This table holds calculated values of outward shift of the neighbours and maximum shift of a host atom for 13 aluminium vacancies. The calculations used PET-OMat-S and were run in UPET 0.3.1.

| crystal | crystal structure | defect | mean outward shift of neighbours (Å) | max. shift of a host atom (Å) |
|---|---|---|---|---|
| Al2SbAs | R3m | Al vacancy (next to 3 As and 1 Sb), cell of 27 atoms | -0.191 | 0.49 |
| BaSrAl8 | C2/m | Al vacancy (site 3 of 3), cell of 29 atoms | -0.114 | 0.16 |
| Al4Cd | R-3m | Al vacancy (next to 9 Al and 3 Cd), cell of 34 atoms | -0.082 | 0.37 |
| Al5Ni2 | C2/m | Al vacancy (next to 10 Al and 2 Ni), cell of 27 atoms | -0.071 | 0.22 |
| Al | P6_3/mmc | Al vacancy (site 2 of 2), cell of 47 atoms | -0.029 | 0.03 |
| Al3Pt2 | P-3m1 | Al vacancy (6-fold site), cell of 29 atoms | -0.011 | 0.04 |
| Al2AsP | P3m1 | Al vacancy (next to 1 As and 3 P), cell of 31 atoms | 0.029 | 0.40 |
| AlN | – | Al vacancy, sheet, cell of 31 atoms | 0.125 | 0.13 |
| Al2O3 | R-3c | Al vacancy, cell of 39 atoms | 0.161 | 0.19 |
| GaAl3N4 | P3m1 | Al vacancy (site 2 of 3), cell of 31 atoms | 0.216 | 0.23 |
| Al2CuO4 | Imma | Al vacancy (4-fold site), cell of 27 atoms | 0.232 | 0.30 |
| Al2GaN3 | P3m1 | Al vacancy (site 2 of 2), cell of 23 atoms | 0.237 | 0.24 |
| ScAl2Ga3N6 | Cm | Al vacancy (site 1 of 2), cell of 35 atoms | 0.251 | 0.30 |

The Al vacancy in Al2SbAs reaches the largest maximum shift of a host atom in the table (0.49 Å), while the Al vacancy in Al has the smallest (0.03 Å). Knowing the outward shift of the neighbours of a crystal here says little about its maximum shift of a host atom.